Each row of the table is one of 10 films with (010) faces. The columns give the surface energy and mean nearest-neighbour distance. All entries were obtained with PET-OMat-S in UPET.

| crystal | crystal structure | film | surface energy (J/m²) | mean nearest-neighbour distance (Å) |
|---|---|---|---|---|
| ScAlN2(010) | Pna2_1 | 13.7 Å | 1.66 | 1.920 |
| Y2Sc3AlN6(010) | C2/m | 9.7 Å | 2.00 | 2.095 |
| FeP2(010) | Pnnm | 16.8 Å | 1.68 | 2.227 |
| Zr4CN3(010) | C2/m | 4.9 Å | 2.71 | 2.233 |
| MnFeP2(010) | Pmn2_1 | 10.4 Å | 2.28 | 2.266 |
| AlNiCu(010) | Cm | 5.5 Å | 1.65 | 2.419 |
| CuSe2(010) | Pnnm | 15.3 Å | 0.13 | 2.437 |
| FeCoNi(010) | Imm2 | 5.3 Å | 2.49 | 2.469 |
| Fe3Pd(010) | Cmmm | 4.2 Å | 1.88 | 2.478 |
| Al3Sb2As(010) | Imm2 | 19.0 Å | 0.54 | 2.555 |

Sorted by mean nearest-neighbour distance, the table starts with ScAlN2(010) at 1.920 Å. It ends with Al3Sb2As(010) at 2.555 Å. A crystal's surface energy gives no clear hint of its mean nearest-neighbour distance in this set.